### Single layers: mean nearest-neighbour distance and effective hole mass

Below are the mean nearest-neighbour distance and effective hole mass of 8 single layers, all calculated in GPAW 26.7.0 at the PBE level.

| crystal | mean nearest-neighbour distance (Å) | hole mass (mₑ) |
|---|---|---|
| Cu2WSe2S2 | 2.3051 | 0.5 |
| GeI2 | 3.0339 | 0.9 |
| ZrHf3Se8 | 2.6879 | 0.2 |
| Sc3BiTe4Se2 | 2.8357 | 0.5 |
| Bi2TeSe2 | 2.9653 | 0.8 |
| InTe | 2.8440 | 0.8 |
| Mo2Se3S | 2.4762 | 0.6 |
| Ga4TeSeS2 | 2.4355 | 0.2 |

Broadly, mean nearest-neighbour distance and effective hole mass rise together, so a larger mean nearest-neighbour distance usually means a larger effective hole mass. The trend fails for ZrHf3Se8 against Cu2WSe2S2. With the larger mean nearest-neighbour distance (2.6879 Å against 2.3051 Å), ZrHf3Se8 has the smaller effective hole mass (0.2 mₑ against 0.5 mₑ).